For 14 point defects in crystals that contain silicon, the density of states near the Fermi level and distance to the site's neighbours given below were obtained from LDA calculations performed in GPAW 26.7.0.

```
crystal     crystal structure                                              defect  DOS within 0.4 eV of the Fermi level (states/eV per atom)  mean distance to neighbours (Å)
SiGeSn2                  Pmm2     25% As, +0.5% biaxial strain in the (001) plane                                                       0.33                            2.584
NiSi                    P2_13                                              25% Al                                                       0.38                            2.492
VPtSi            half-Heusler                                              25% Al                                                       0.82                            2.517
TaMoSi3Ge                P4mm                                            16.7% Zn                                                       0.39                            2.647
Ti2PtIrSi4                 Pm     25% Hf, +1.5% biaxial strain in the (100) plane                                                       0.44                            2.824
PdPtSi2                Pmc2_1     25% As, +2.4% biaxial strain in the (010) plane                                                       0.32                            2.674
TaSi2                    Fddd                                              25% Zr                                                       0.31                            2.870
ZrTiSi2                P2_1/m                                              25% Ta                                                       0.37                            2.645
LaZr3Si4                   Pm  16.7% Nb, −0.75% biaxial strain in the (001) plane                                                       0.43                            2.736
BaSi2               CdI2 type                                            16.7% Na                                                       0.32                            3.190
CoSi2                fluorite                          Bi-doped, cell of 24 atoms                                                       0.32                            2.431
W2Si3Ge                  Aem2                                            16.7% Al                                                       0.24                            2.643
NbSi2C3                  P3m1                                             16.7% B                                                       0.26                            2.062
LaPd2Si2               I4/mmm     25% Al, +1.5% biaxial strain in the (001) plane                                                       0.58                            2.530
```

Sorting the crystals by distance to the site's neighbours does not produce any clear ordering in density of states near the Fermi level. Although the distance to the site's neighbours of NiSi with 25% Al (2.492 Å) is close to that of VPtSi with 25% Al (2.517 Å), the density of states near the Fermi level is 0.38 states/eV per atom for NiSi with 25% Al and 0.82 states/eV per atom for VPtSi with 25% Al. The mean density of states near the Fermi level is 0.53 states/eV per atom among the 3 crystals that contain platinum and 0.36 states/eV per atom among the remainder. With 0.82 states/eV per atom, VPtSi with 25% Al shows the highest density of states near the Fermi level of the crystals listed, whereas W2Si3Ge with 16.7% Al shows the lowest density of states near the Fermi level, 0.24 states/eV per atom.